Calculated distance to the site's neighbours and maximum atomic spin moment of point defects in crystals that contain gallium

This table shows the distance to the site's neighbours and maximum atomic spin moment of 9 point defects in crystals that contain gallium. None of the values is measured: all were calculated in the unnamed code with HSE06.

| crystal | crystal structure | defect | mean distance to neighbours (Å) | max. spin moment of an atom (μB) |
|---|---|---|---|---|
| AgGaS2 | I-42d | Pb-doped, cell of 64 atoms | 2.6403 | 0.14 |
| Mg2GaCuSe4 | I-42m | Cl-doped, cell of 40 atoms | 2.7220 | 0.27 |
| GaAgO2 | Pna2_1 | P-doped, cell of 32 atoms | 2.3032 | 0.29 |
| LaGaO3 | R-3c | 4.17% P | 2.2315 | 0.38 |
| NbGaO4 | C2/m | Sn-doped, cell of 36 atoms | 2.0459 | 0.43 |
| Ga2Te3 | I4_1md | As-doped, cell of 30 atoms | 2.4599 | 0.46 |
| Ga2TeSe2 | I4_1md | As-doped, cell of 30 atoms | 2.4525 | 0.46 |
| GaCuSe2 | I-42d | 10% Pt | 2.4926 | 0.51 |
| GaSb | zinc blende | 3.7% Ta | 2.7287 | 1.19 |

In this table the maximum atomic spin moment and the distance to the site's neighbours show no clear relation to each other. If we take the 3 crystals that contain oxygen, their mean distance to the site's neighbours is 2.1935 Å. For the remaining crystals it is 2.5827 Å. The distance to the site's neighbours ranges from 2.0459 Å for Sn-doped NbGaO4 to 2.7287 Å for GaSb with 3.7% Ta.